Values of maximum atomic spin moment and mean nearest-neighbour distance are given for 13 crystals of two elements. They were obtained from MS2 calculations run in VASP 6.6.1. Unlike the other columns, the mean atomic mass requires no calculation beyond the formula.

| crystal | structure | max. spin moment of an atom (μB) | mean atomic mass (u) | mean nearest-neighbour distance (Å) |
|---|---|---|---|---|
| CrN | I4/mmm | 2.55 | 33.0 | 2.0622 |
| VO | P-62m | 1.20 | 33.5 | 1.9685 |
| MnS | R-3m | 4.29 | 43.5 | 2.5655 |
| CoSi | CsCl type | 0.96 | 43.5 | 2.3943 |
| TiCu | CsCl type | 0.64 | 55.7 | 2.6392 |
| MnZn6 | Cmmm | 3.19 | 63.9 | 2.5833 |
| MnGa4 | Im-3m | 1.30 | 66.8 | 2.3789 |
| TiAg | CsCl type | 0.80 | 77.9 | 2.8195 |
| MnTe | R-3m | 4.20 | 91.3 | 2.8639 |
| Ni3Pt | Cu3Au type | 0.86 | 92.8 | 2.5459 |
| TaCo | WC type | 1.24 | 119.9 | 2.6467 |
| ErAs | rock salt | 2.72 | 121.1 | 2.8626 |
| FePb | P2_13 | 2.52 | 131.5 | 2.7019 |

MnS has the largest maximum atomic spin moment in the table, 4.29 μB. The smallest is that of TiCu, 0.64 μB. No trend linking mean nearest-neighbour distance to maximum atomic spin moment is evident in the data. For the 4 members that contain manganese, the mean maximum atomic spin moment is 3.25 μB. For all other members it is 1.50 μB.